Reading a table of crystals of two elements: density of states near the Fermi level and Fermi velocity

Consider the following 10 crystals of two elements. Their density of states near the Fermi level and Fermi velocity were calculated using SIESTA at the LDA level, and the results are given in the table. The crystal structures had been relaxed beforehand with r2SCAN. We should add that the mean atomic mass comes from the formula of each crystal rather than from the calculations.

```
crystal             mean atomic mass (u)  DOS within 0.2 eV of the Fermi level (states/eV per atom)  mean Fermi velocity (×10⁵ m/s)
Pt2Si (I4/mmm)                    139.41                                                        0.3                           10.53
Ni3Sn (Fm-3m)                      73.70                                                        0.7                            4.63
Cu2Ir (I4/mmm)                    106.44                                                        0.9                            3.80
CrRh3 (Cu3Au type)                 90.18                                                        1.0                            4.75
VW3 (Cmmm)                        150.62                                                        0.5                            6.22
IrW (Cmmm)                        188.03                                                        0.7                            4.13
WMo (CsCl type)                   139.90                                                        0.5                            6.33
TiAl (P4/nmm)                      37.42                                                        1.0                            2.88
TiGa3 (Cu3Au type)                 64.26                                                        0.6                            5.57
TiRu (CsCl type)                   74.47                                                        0.3                            6.68
```

The highest Fermi velocity in the table belongs to Pt2Si, at 10.53 ×10⁵ m/s, and the lowest to TiAl, at 2.88 ×10⁵ m/s. The density of states near the Fermi level and the Fermi velocity broadly move in opposite directions: the crystals with a higher density of states near the Fermi level are, for the most part, those with a lower Fermi velocity. Compare CrRh3 with IrW. The density of states near the Fermi level of CrRh3 is higher (1.0 states/eV per atom against 0.7 states/eV per atom), while its Fermi velocity is higher (4.75 ×10⁵ m/s against 4.13 ×10⁵ m/s).